## Calculated effective electron mass and minimum direct gap for crystals of four elements

This table holds calculated values of effective electron mass and minimum direct gap for 12 crystals of four elements. The calculations used r2SCAN+D4 and were run in VASP. All crystals entered the calculations in structures previously relaxed with r2SCAN. No calculation was needed for the mean atomic mass, which follows from the formula. It remains open from these calculations whether all of the crystals can be made, since some exist only on paper.

```
crystal,structure,electron mass (mₑ),mean atomic mass (u),minimum direct gap (eV)
RbKCa2F6,Fm-3m,0.54,32,7.220
SrCaC2O6,Pmc2_1,1.02,25,5.503
CsLuC2O6,C2/c,1.06,43,5.247
AlGaCu2O4,Imm2,0.57,36,1.850
Mg3Zn2CdSe6,P3m1,0.16,66,1.848
InGaZnO4,R3m,0.22,45,1.721
Mg3Zn2CdTe6,P3m1,0.14,90,1.631
MgCd2HgS4,I-42m,0.18,72,1.610
Cs2Tl2Br3Cl3,Fmm2,0.28,102,1.513
AlInCu2O4,P2/m,0.57,42,1.512
AlGa4As4P,Imm2,0.09,64,1.426
Mg3Zn2CdO6,P3m1,0.33,34,1.419
```

The table shows a tendency for the mean atomic mass to drop as the effective electron mass rises. An exception appears between CsLuC2O6 (effective electron mass 1.06 mₑ, mean atomic mass 43 u) and RbKCa2F6 (effective electron mass 0.54 mₑ, mean atomic mass 32 u). The effective electron mass is larger for CsLuC2O6, but its mean atomic mass is higher. The 6 crystals that contain oxygen have a mean effective electron mass of 0.63 mₑ, the others one of 0.23 mₑ. At the top of the effective electron mass range stands CsLuC2O6 with 1.06 mₑ. At the bottom stands AlGa4As4P with 0.09 mₑ.